Calculated densities of states near the Fermi level for crystals that contain tantalum

The table lists densities of states near the Fermi level for 6 crystals that contain tantalum, calculated with revTPSS in VASP 6.6.1. The crystal structures used here had been relaxed beforehand with PBE. The mean atomic mass in the table comes from the formula of each crystal rather than from the calculations.

```
crystal              DOS within 0.2 eV of the Fermi level (states/eV per atom)  mean atomic mass (u)
Ta3Ge (Pm-3n)                                                            1.075                 153.9
TiTaRu4 (F-43m)                                                          1.266                 105.5
TaCo2 (cubic Laves)                                                      1.323                  99.6
Ta3NbSi4 (Pmmm)                                                          0.581                  93.5
Ba2TaMnO6 (P4/mmm)                                                       0.072                  60.7
Ba2TiTaO6 (P4/mmm)                                                       0.229                  59.9
```

There is a general tendency for a higher mean atomic mass to go with a higher density of states near the Fermi level. A departure from this pattern is seen for Ta3Ge and TaCo2. Their mean atomic masses are 153.9 u and 99.6 u, so Ta3Ge has the higher mean atomic mass, but the densities of states near the Fermi level are 1.075 states/eV per atom and 1.323 states/eV per atom, so the density of states near the Fermi level of Ta3Ge is lower. The highest density of states near the Fermi level in the table belongs to TaCo2 (1.323 states/eV per atom), the lowest to Ba2TaMnO6 (0.072 states/eV per atom).